Calculations with rev-vdW-DF2 in VASP 6.6.1 provided the maximum gap near the Fermi level, maximum shift of a host atom, maximum atomic spin moment and outward shift of the neighbours of 8 hydrogen vacancies in crystals that contain oxygen, which are summarized in the table below.

```json
[
  {"crystal": "MnH2O2", "crystal structure": "C2/m", "defect": "H vacancy, cell of 29 atoms", "max. gap near the Fermi level (eV)": 0.5, "max. shift of a host atom (Å)": 0.49, "max. spin moment of an atom (μB)": 4.47, "mean outward shift of neighbours (Å)": 0.13},
  {"crystal": "As3H5O10", "crystal structure": "P-1", "defect": "H vacancy (site 1 of 3), cell of 35 atoms", "max. gap near the Fermi level (eV)": 2.8, "max. shift of a host atom (Å)": 0.29, "max. spin moment of an atom (μB)": 0.50, "mean outward shift of neighbours (Å)": 0.09},
  {"crystal": "AlHO2", "crystal structure": "Cmc2_1", "defect": "H vacancy, cell of 31 atoms", "max. gap near the Fermi level (eV)": 5.1, "max. shift of a host atom (Å)": 0.16, "max. spin moment of an atom (μB)": 0.49, "mean outward shift of neighbours (Å)": 0.08},
  {"crystal": "Mg2H2O3", "crystal structure": "P-3m1", "defect": "H vacancy, cell of 27 atoms", "max. gap near the Fermi level (eV)": 3.9, "max. shift of a host atom (Å)": 0.30, "max. spin moment of an atom (μB)": 0.50, "mean outward shift of neighbours (Å)": 0.08},
  {"crystal": "Mg3H4O5", "crystal structure": "P-3m1", "defect": "H vacancy (site 1 of 2), cell of 47 atoms", "max. gap near the Fermi level (eV)": 3.8, "max. shift of a host atom (Å)": 0.36, "max. spin moment of an atom (μB)": 0.49, "mean outward shift of neighbours (Å)": 0.07},
  {"crystal": "ZnCdH4O4", "crystal structure": "P2/m", "defect": "H vacancy (site 2 of 2), cell of 29 atoms", "max. gap near the Fermi level (eV)": 1.9, "max. shift of a host atom (Å)": 0.89, "max. spin moment of an atom (μB)": 0.29, "mean outward shift of neighbours (Å)": 0.05},
  {"crystal": "NiH2O2", "crystal structure": "P-3m1", "defect": "H vacancy, cell of 44 atoms", "max. gap near the Fermi level (eV)": 0.6, "max. shift of a host atom (Å)": 0.45, "max. spin moment of an atom (μB)": 1.56, "mean outward shift of neighbours (Å)": 0.04},
  {"crystal": "CdH2O2", "crystal structure": "P-3m1", "defect": "H vacancy, cell of 29 atoms", "max. gap near the Fermi level (eV)": 1.6, "max. shift of a host atom (Å)": 0.39, "max. spin moment of an atom (μB)": 0.35, "mean outward shift of neighbours (Å)": -0.01}
]
```

- Of all entries, the H vacancy in MnH2O2 shows the smallest maximum gap near the Fermi level, 0.5 eV, and the H vacancy in AlHO2 the largest, 5.1 eV.
- There is a general tendency for the maximum gap near the Fermi level to be smaller in crystals whose maximum shift of a host atom is larger.
- An exception is found in the H vacancy in ZnCdH4O4 and the H vacancy in NiH2O2. The maximum shift of a host atom is 0.89 Å for the H vacancy in ZnCdH4O4 and 0.45 Å for the H vacancy in NiH2O2, so the H vacancy in ZnCdH4O4 has the larger maximum shift of a host atom, while its maximum gap near the Fermi level, 1.9 eV, is larger than that of the H vacancy in NiH2O2, 0.6 eV.